Crystals of space group Cm compared by Debye temperature and Young's modulus

This table summarises the Debye temperature and Young's modulus of 11 crystals of space group Cm. The values are not measured but were calculated with MACE-MPA-0 in MACE.

```
crystal     elastic Debye temperature (K)  Young's modulus (GPa)
KTlAg6Se4                           127.9                   22.6
GePb3C2                             160.8                   44.1
SiGePb                              178.5                   43.2
Pt4Se3S5                            208.2                   59.9
Zn3Cd5S8                            249.5                   54.6
Al2InAs3                            296.2                   77.0
ZrHf4Ti3O4                          362.4                  180.6
NiPtRu2                             423.2                  330.7
GdAl2GaO6                           465.9                  142.2
Co5NiPd                             470.6                  248.3
V3MnAl2B4                           820.4                  361.4
```

Crystals with a higher Young's modulus tend, on the whole, to have a higher Debye temperature as well. GePb3C2 departs from this trend. Its Young's modulus is higher than that of SiGePb (44.1 GPa against 43.2 GPa), yet its Debye temperature is lower (160.8 K against 178.5 K). The Debye temperature is highest for V3MnAl2B4, at 820.4 K, and lowest for KTlAg6Se4, at 127.9 K.